Calculated effective electron mass and minimum direct gap of crystals that contain oxygen

Using FLEUR with PBEsol, I calculated the effective electron mass and minimum direct gap of 10 crystals that contain oxygen, and these are the values. The geometries used here had been relaxed with r2SCAN in advance.

| crystal | electron mass (mₑ) | minimum direct gap (eV) |
|---|---|---|
| Y2O3 (P-3m1) | 0.78 | 4.39 |
| SrHfO3 (cubic perovskite) | 0.47 | 3.89 |
| Lu2ScAlO6 (C2/m) | 0.54 | 3.82 |
| Li2HfTeO6 (R3) | 0.80 | 3.75 |
| ScAlO3 (I4/mcm) | 1.18 | 2.78 |
| KTaO3 (cubic perovskite) | 0.39 | 2.73 |
| KBaHfNbO6 (F-43m) | 0.48 | 2.40 |
| ScIn3O6 (R3) | 0.27 | 2.25 |
| KLaSn2O6 (P4/mmm) | 0.21 | 2.04 |
| BaTiSO2 (P4/mmm) | 0.36 | 0.83 |

ScAlO3 has the largest effective electron mass in the table (1.18 mₑ), and KLaSn2O6 has the smallest effective electron mass (0.21 mₑ). The effective electron mass and the minimum direct gap tend to go together: a larger effective electron mass mostly comes with a larger minimum direct gap. An exception to this tendency: ScAlO3 has an effective electron mass of 1.18 mₑ, above the 0.47 mₑ of SrHfO3, but its minimum direct gap (2.78 eV) is smaller than that of SrHfO3 (3.89 eV). Split by whether they contain potassium, the crystals give mean effective electron masses of 0.36 mₑ (the 3 that do) and 0.63 mₑ (the rest).